### Densities of states near the Fermi level of crystals of three elements

The table covers 9 crystals of three elements. Its columns give the densities of states near the Fermi level, computed with PW91 in Elk 10.4.9. Structural relaxation was done first, with PBEsol, not with the method used for the values here. Unlike the other values, the mean atomic mass is simply worked out from the formula.

```
crystal   structure  DOS within 0.2 eV of the Fermi level (states/eV per atom)  mean atomic mass (u)
Ca3GeN        Pm-3m                                                       0.74                 41.37
Ca3SnN        Pm-3m                                                       0.72                 50.59
WMoN2         P-3m1                                                       0.43                 76.95
PdPtSn2       P-3m1                                                       0.41                134.73
NbAgP2         R-3m                                                       0.37                 65.68
CuPdSn2       P-3m1                                                       0.33                101.85
Ag4AsF         R-3m                                                       0.18                 87.57
SrAl2Si2      P-3m1                                                       0.13                 39.55
In2CO         P-6m2                                                       0.13                 64.41
```

3 crystals in the table contain nitrogen. Their mean density of states near the Fermi level is 0.63 states/eV per atom. The rest average 0.26 states/eV per atom. Do not look for a pattern between mean atomic mass and density of states near the Fermi level here. The table shows none.